Table of minimum direct gap and surface energy: films with (100) faces

PBEsol calculations in VASP 6.6.1 gave the minimum direct gap and surface energy listed here for 16 films with (100) faces.

```json
[
  {"crystal": "MgCu2O3(100)", "crystal structure": "Pmmn", "film": "8.0 Å", "minimum direct gap (eV)": 0.24, "surface energy (J/m²)": 0.86},
  {"crystal": "Ga3Sb2As(100)", "crystal structure": "I-4m2", "film": "10.6 Å", "minimum direct gap (eV)": 0.38, "surface energy (J/m²)": 0.59},
  {"crystal": "Ga3In2SbAs4(100)", "crystal structure": "I-4m2", "film": "4.2 Å", "minimum direct gap (eV)": 0.59, "surface energy (J/m²)": 0.47},
  {"crystal": "Al2GaP3(100)", "crystal structure": "Imm2", "film": "5.8 Å", "minimum direct gap (eV)": 0.61, "surface energy (J/m²)": 1.02},
  {"crystal": "TiCdCu2S4(100)", "crystal structure": "I-42m", "film": "10.9 Å", "minimum direct gap (eV)": 0.88, "surface energy (J/m²)": 0.75},
  {"crystal": "K2Zn6O7(100)", "crystal structure": "P4_2/mnm", "film": "10.8 Å", "minimum direct gap (eV)": 1.12, "surface energy (J/m²)": 0.67},
  {"crystal": "Sc4AlN5(100)", "crystal structure": "I4/m", "film": "6.9 Å", "minimum direct gap (eV)": 1.17, "surface energy (J/m²)": 1.71},
  {"crystal": "HfGeO4(100)", "crystal structure": "Cmmm", "film": "13.1 Å", "minimum direct gap (eV)": 1.21, "surface energy (J/m²)": 0.97},
  {"crystal": "RbNaLi2O2(100)", "crystal structure": "Pmn2_1", "film": "6.9 Å", "minimum direct gap (eV)": 1.51, "surface energy (J/m²)": 0.52},
  {"crystal": "TiSiO4(100)", "crystal structure": "Pmn2_1", "film": "7.0 Å", "minimum direct gap (eV)": 1.56, "surface energy (J/m²)": 1.90},
  {"crystal": "La4H3N3(100)", "crystal structure": "P2/m", "film": "12.0 Å", "minimum direct gap (eV)": 1.67, "surface energy (J/m²)": 0.71},
  {"crystal": "K2S3(100)", "crystal structure": "Cmc2_1", "film": "3.6 Å", "minimum direct gap (eV)": 1.95, "surface energy (J/m²)": 0.30},
  {"crystal": "AlNO4(100)", "crystal structure": "P2_1", "film": "11.6 Å", "minimum direct gap (eV)": 2.00, "surface energy (J/m²)": -0.51},
  {"crystal": "Li2GePbS4(100)", "crystal structure": "I-42m", "film": "16.2 Å", "minimum direct gap (eV)": 2.05, "surface energy (J/m²)": 0.42},
  {"crystal": "Sr2HfSnO6(100)", "crystal structure": "I4/m", "film": "11.4 Å", "minimum direct gap (eV)": 2.75, "surface energy (J/m²)": 1.29},
  {"crystal": "YAlO3(100)", "crystal structure": "Pnma", "film": "8.0 Å", "minimum direct gap (eV)": 3.50, "surface energy (J/m²)": 1.61}
]
```

Here surface energy and minimum direct gap vary without a clear connection.